# Comparing crystals of the NiAs type by density of states near the Fermi level, volume per atom and lattice parameter c

The table below lists the density of states near the Fermi level, volume per atom and lattice parameter c of 6 crystals of the NiAs type, all calculated with PBE+D3 in CP2K 2026.2.

| crystal | DOS within 0.2 eV of the Fermi level (states/eV per atom) | volume per atom (Å³) | c (Å) |
|---|---|---|---|
| LuS | 0.583 | 19.4 | 6.769 |
| CuBi | 0.410 | 21.5 | 5.103 |
| InTe | 0.345 | 30.7 | 7.622 |
| SiC | 0.117 | 8.4 | 4.735 |
| NaSb | 0.511 | 28.4 | 5.577 |
| BP | 0.258 | 10.1 | 5.032 |

For volume per atom, InTe sits at the upper end of the table with 30.7 Å³ and SiC at the lower end with 8.4 Å³. A larger lattice parameter c tends to go with a larger volume per atom in this table. The trend is not without exceptions. The lattice parameter c of LuS is larger than that of CuBi, 6.769 Å compared with 5.103 Å, but the volume per atom of LuS is smaller: 19.4 Å³ against 21.5 Å³. CuBi and BP have almost the same lattice parameter c, 5.103 Å and 5.032 Å, yet their volume per atom differs clearly: 21.5 Å³ against 10.1 Å³.